Below you'll find net spin moments per atom for 18 crystals of space group P3m1. These are calculated values. I used Quantum ESPRESSO with LDA. Before these runs, the structures were relaxed with a different method, PBE. The mean atomic mass only depends on the formula. It isn't one of the calculated values.

| crystal | net moment per atom (μB) | mean atomic mass (u) |
|---|---|---|
| CoPdPt | 0.86 | 120.14 |
| Co8Ag3Ir3 | 0.93 | 97.98 |
| Ti2TaCo8W | 0.28 | 77.67 |
| NiCuRh | 0.36 | 75.05 |
| CoCu5Ag2 | 0.21 | 74.05 |
| FeCoPd | 1.59 | 73.73 |
| TaCrN2 | 0.32 | 65.24 |
| CoNiCu2 | 0.55 | 61.18 |
| CoNiCu | 0.74 | 60.39 |
| AlFeAsN | 0.88 | 42.94 |
| NaCoCuS2 | 0.49 | 41.92 |
| NaNiCuS2 | 0.16 | 41.87 |
| GaCuO2 | 0.01 | 41.32 |
| YTiO3 | 0.14 | 36.95 |
| CrFeN2 | 0.37 | 33.96 |
| CrFeCN | 0.53 | 33.46 |
| AlFePN | 0.90 | 31.95 |
| MgCoO2 | 0.75 | 28.81 |

GaCuO2 has the smallest net spin moment per atom here, 0.01 μB. At the other end is FeCoPd, with 1.59 μB. There is no clear trend between net spin moment per atom and mean atomic mass in these crystals. Group the crystals by whether they contain iron. The 5 that do have a mean net spin moment per atom of 0.85 μB. The others come to 0.45 μB.